Each row of the table is one of 13 crystals that contain oxygen, with its formation energy and band gap as obtained from PBE calculations in GPAW 26.7.0.

| crystal | formation energy (eV/atom) | band gap (eV) |
|---|---|---|
| TiSiO4 (Fmmm) | -2.82 | 3.38 |
| K2Al2SO3 (R-3m) | -2.14 | 2.88 |
| BaTiAl2O6 (I-42m) | -2.63 | 1.47 |
| BaSrZr2O6 (Pmma) | -3.27 | 3.21 |
| Al2O3 (Pnnm) | -2.86 | 3.44 |
| MgZn3CoO5 (Imm2) | -1.40 | 0.00 |
| Ti3Sn3S2O2 (C2) | -1.01 | 0.00 |
| ZrNbSi2O8 (I-4m2) | -2.76 | 0.00 |
| ZrHf3O8 (C2/c) | -3.42 | 4.41 |
| Sr2TlCuO5 (P4/mmm) | -1.56 | 0.00 |
| Hf3SnO8 (Immm) | -2.98 | 2.59 |
| ZnSn2PbO6 (Cm) | -1.43 | 1.99 |
| TiVO4 (P2_1/c) | -2.62 | 0.00 |

The highest formation energy in the table belongs to Ti3Sn3S2O2 (-1.01 eV/atom), and the lowest to ZrHf3O8 (-3.42 eV/atom). In this table, a larger band gap mostly goes along with a lower formation energy. One exception is ZnSn2PbO6 compared with ZrNbSi2O8: its band gap is larger, 1.99 eV against 0.00 eV, but its formation energy of -1.43 eV/atom is higher than the -2.76 eV/atom of ZrNbSi2O8. Among the crystals, 3 contain zirconium. Their mean formation energy is -3.15 eV/atom, compared with -2.15 eV/atom for the remaining ones.